**Crystals that contain oxygen and their computed Debye temperature, elastic constant C11 and minimum optical phonon frequency**

For 12 crystals that contain oxygen, the following table gives the Debye temperature, elastic constant C11 and minimum optical phonon frequency. These values come from calculations with HSE06, carried out in the unnamed code.

```
crystal    structure  elastic Debye temperature (K)  C11 (GPa)  min. optical phonon at Γ (cm⁻¹)
Ca2Ti2O5      P4/mmm                            619     347.61                             -418
Ba2TaGaO6      Fm-3m                            479     252.23                              129
YInCO         P6_3mc                            469     267.49                               62
GaIrO4        I4_1md                            541     485.52                              147
Zn2SiSnO6         R3                            653     427.73                              114
YScCO         P6_3mc                            539     239.35                               82
YGaCO         P6_3mc                            582     308.36                               89
Y3InO          Pm-3m                            337     144.20                              114
Ca2ScBiO6        R-3                            517     272.29                               81
Ba3GaO         Pm-3m                            180      50.91                               31
CuBiO2          R-3m                            238     146.91                              -49
Ba6SiGeO2     P4/mmm                            247      81.79                               27
```

The elastic constant C11 ranges from 50.91 GPa for Ba3GaO up to 485.52 GPa for GaIrO4, so these two crystals mark the lowest and the highest elastic constant C11 in the table. A general trend links the two properties, in that a higher elastic constant C11 usually comes with a higher Debye temperature. Compare YInCO with YScCO: YInCO has the higher elastic constant C11, 267.49 GPa against 239.35 GPa, while its Debye temperature of 469 K is lower than the 539 K of YScCO. If we separate out the 3 crystals that contain barium, their mean elastic constant C11 is 128.31 GPa, while the others average 293.27 GPa. Where a frequency in the table is negative, it should be read as an imaginary frequency. Such a mode tells us that the structure, as given here, is not stable. Calculations like these leave open whether every crystal listed here can be made. Some of them exist only on paper.